## Crystals of space group I-42m that contain antimony: lattice parameter c and elastic constant C13

For 8 crystals of space group I-42m that contain antimony we calculated the lattice parameter c and elastic constant C13 with PBEsol, using VASP, and the results are collected in the following table.

```
crystal       c (Å)  C13 (GPa)
B4Sb2AsP     9.9375      70.02
Al4SbAs2P   11.4522      53.35
Al4SbAs3    11.5872      50.40
Ga4SbAs3    11.5346      45.73
Al4Sb3As    12.0746      43.61
In4SbAs3    12.3841      41.18
AlIn3Sb4    12.8496      34.90
In4GeSb2Te  12.9104      33.18
```

B4Sb2AsP has the highest elastic constant C13 here, 70.02 GPa, while In4GeSb2Te has the lowest elastic constant C13, 33.18 GPa. As a rule of thumb for this table, the lattice parameter c is smaller in crystals whose elastic constant C13 is higher. Al4SbAs3 and Ga4SbAs3 go against this. Although Al4SbAs3 has the higher elastic constant C13 of the two, 50.40 GPa against 45.73 GPa, its lattice parameter c is larger, 11.5872 Å against 11.5346 Å. Replacing one element by heavier members of its group, Al4SbAs3 50.40 GPa, Ga4SbAs3 45.73 GPa, In4SbAs3 41.18 GPa, lowers the elastic constant C13 each time. Taking only the 3 crystals that contain indium, we get a mean elastic constant C13 of 36.42 GPa. The other crystals give 52.62 GPa.